The table below lists 12 crystals of space group I-42m that contain sulfur with their effective electron mass, lattice parameter a and effective hole mass, all of them calculated with PBEsol in VASP.

| crystal | electron mass (mₑ) | a (Å) | hole mass (mₑ) |
|---|---|---|---|
| Na2CdSiS4 | 0.26 | 5.47 | 1.3 |
| BaNa2SiS4 | 0.48 | 7.05 | 1.2 |
| LiAg2PS4 | 0.29 | 5.59 | 0.9 |
| NaAg2PS4 | 0.24 | 6.07 | 0.7 |
| GaAg2BiS4 | 0.60 | 5.81 | 0.6 |
| Mg4TeSe2S | 0.20 | 6.00 | 0.6 |
| Be2GaCuS4 | 0.50 | 5.05 | 0.5 |
| Hf3SnS8 | 0.54 | 6.13 | 0.5 |
| Zn2GaAgS4 | 0.15 | 5.49 | 0.4 |
| MgZn2CdS4 | 0.18 | 5.51 | 0.4 |
| MgZn3S4 | 0.19 | 5.43 | 0.4 |
| Cd4TeSeS2 | 0.07 | 6.07 | 0.2 |

If you run down the column, BaNa2SiS4 has the largest lattice parameter a at 7.05 Å, and Be2GaCuS4 has the smallest at 5.05 Å. Sorting by lattice parameter a leaves the effective hole masses scattered, so for this set there is no clear link between them. The mean lattice parameter a is 6.20 Å for the 3 crystals that contain sodium and 5.68 Å for all the rest.